Density of states near the Fermi level, defect formation energy and maximum atomic spin moment of point defects in crystals that contain cobalt

SIESTA 5.4.2 was used with PBEsol for all entries. The table holds density of states near the Fermi level, defect formation energy and maximum atomic spin moment. It covers 16 point defects in crystals that contain cobalt.

\begin{tabular}{lrrrrr}
\hline
crystal & crystal structure & defect & DOS within 0.4 eV of the Fermi level (states/eV per atom) & defect formation energy (eV) & max. spin moment of an atom (μB) \\
\hline
Zn11Co2 & I-43m & Zn vacancy (site 2 of 3), cell of 25 atoms & 0.482 & 1.5 & 0.4 \\
Al7Co & P-6m2 & Co-on-Al antisite (site 4 of 4), cell of 32 atoms & 0.499 & -0.1 & 0.4 \\
NbCo2 & cubic Laves & Nb vacancy, cell of 23 atoms & 1.424 & 2.2 & 0.0 \\
LiCo2 & P6\_3/mmc & Li-on-Co antisite (site 1 of 2), cell of 36 atoms & 0.979 & 0.8 & 1.6 \\
Al5Co2Cu2Pt & P4mm & Co vacancy (site 2 of 2), cell of 39 atoms & 0.387 & 1.2 & 0.5 \\
AlCo2 & P-3m1 & Co vacancy (next to 8 Co), cell of 35 atoms & 1.012 & 1.6 & 1.7 \\
Al4CoNiRu2 & R-3m & Co-on-Al antisite (8-fold site), cell of 32 atoms & 0.422 & 2.1 & 1.7 \\
FeCo4Ni3 & P-4m2 & Fe-on-Ni antisite (next to 4 Co, 4 Fe and 4 Ni), cell of 32 atoms & 0.980 & 0.2 & 2.7 \\
Al4CoNiRh2 & P4/mmm & Al-on-Co antisite, cell of 32 atoms & 0.453 & 1.4 & 0.3 \\
CoNiCu4 & R-3m & Co-on-Ni antisite, cell of 24 atoms & 1.121 & 0.7 & 1.5 \\
FeCo2Ni & I-4m2 & Co vacancy (site 1 of 2), cell of 31 atoms & 1.027 & 2.2 & 2.6 \\
CoO & R-3m & H interstitial, cell of 29 atoms & 0.831 & 1.1 & 2.3 \\
CoAu3 & Cu3Au type & Co vacancy, cell of 31 atoms & 1.163 & -0.1 & 1.9 \\
Co & fcc & H interstitial, cell of 28 atoms & 1.100 & -0.2 & 1.6 \\
MnBe2Co & Heusler & Mn vacancy, cell of 31 atoms & 0.521 & 1.7 & 2.6 \\
TaCo6W & P-6m2 & N interstitial, cell of 25 atoms & 0.899 & 0.0 & 0.3 \\
\hline
\end{tabular}

Compare the defect formation energy with the density of states near the Fermi level. No clear pattern appears. Two conventions apply. The defects are neutral. Atoms are exchanged with the pure elements.